**Computed mean nearest-neighbour distance and band gap for films with (010) faces that contain oxygen**

For 11 films with (010) faces that contain oxygen, the mean nearest-neighbour distance and band gap have been calculated with PBEsol, using VASP. The results are collected in the table below.

```json
[
  {"crystal": "NaNO2(010)", "crystal structure": "Imm2", "film": "5.4 Å", "mean nearest-neighbour distance (Å)": 1.5240, "band gap (eV)": 2.545},
  {"crystal": "KClO3(010)", "crystal structure": "P2_1/m", "film": "11.2 Å", "mean nearest-neighbour distance (Å)": 1.7392, "band gap (eV)": 5.150},
  {"crystal": "Mg2SiO4(010)", "crystal structure": "Pbam", "film": "4.4 Å", "mean nearest-neighbour distance (Å)": 1.8219, "band gap (eV)": 2.807},
  {"crystal": "Cs2BrClO6(010)", "crystal structure": "Cm", "film": "12.8 Å", "mean nearest-neighbour distance (Å)": 1.8960, "band gap (eV)": 4.182},
  {"crystal": "MgZn2CdO4(010)", "crystal structure": "Cm", "film": "8.3 Å", "mean nearest-neighbour distance (Å)": 1.9534, "band gap (eV)": 1.311},
  {"crystal": "HfWO4(010)", "crystal structure": "Cmmm", "film": "6.9 Å", "mean nearest-neighbour distance (Å)": 1.9707, "band gap (eV)": 0.000},
  {"crystal": "ZrO2(010)", "crystal structure": "Pnma", "film": "5.1 Å", "mean nearest-neighbour distance (Å)": 2.0041, "band gap (eV)": 3.589},
  {"crystal": "ZnCdSnO4(010)", "crystal structure": "–", "film": "10 Å, Zn at the surface", "mean nearest-neighbour distance (Å)": 2.0392, "band gap (eV)": 1.026},
  {"crystal": "Ca2SnO4(010)", "crystal structure": "Pbam", "film": "4.8 Å", "mean nearest-neighbour distance (Å)": 2.1019, "band gap (eV)": 2.487},
  {"crystal": "Sn2PbO3(010)", "crystal structure": "P2_1/m", "film": "5.9 Å", "mean nearest-neighbour distance (Å)": 2.1639, "band gap (eV)": 0.950},
  {"crystal": "Ba2Bi2Se3O2(010)", "crystal structure": "C2/m", "film": "6.2 Å", "mean nearest-neighbour distance (Å)": 2.4402, "band gap (eV)": 0.000}
]
```

Among all entries, the mean nearest-neighbour distance is largest for Ba2Bi2Se3O2(010), with 2.4402 Å, and smallest for NaNO2(010), with 1.5240 Å. The table shows a tendency for the band gap to decrease as the mean nearest-neighbour distance increases, though not without exceptions. One departure from the trend concerns Cs2BrClO6(010) and NaNO2(010). With a mean nearest-neighbour distance of 1.8960 Å, Cs2BrClO6(010) lies above NaNO2(010) at 1.5240 Å, but its band gap, 4.182 eV, is larger than that of NaNO2(010), 2.545 eV. ZrO2(010) and ZnCdSnO4(010) have nearly the same mean nearest-neighbour distance (2.0041 Å and 2.0392 Å) but clearly different values of band gap (3.589 eV and 1.026 eV).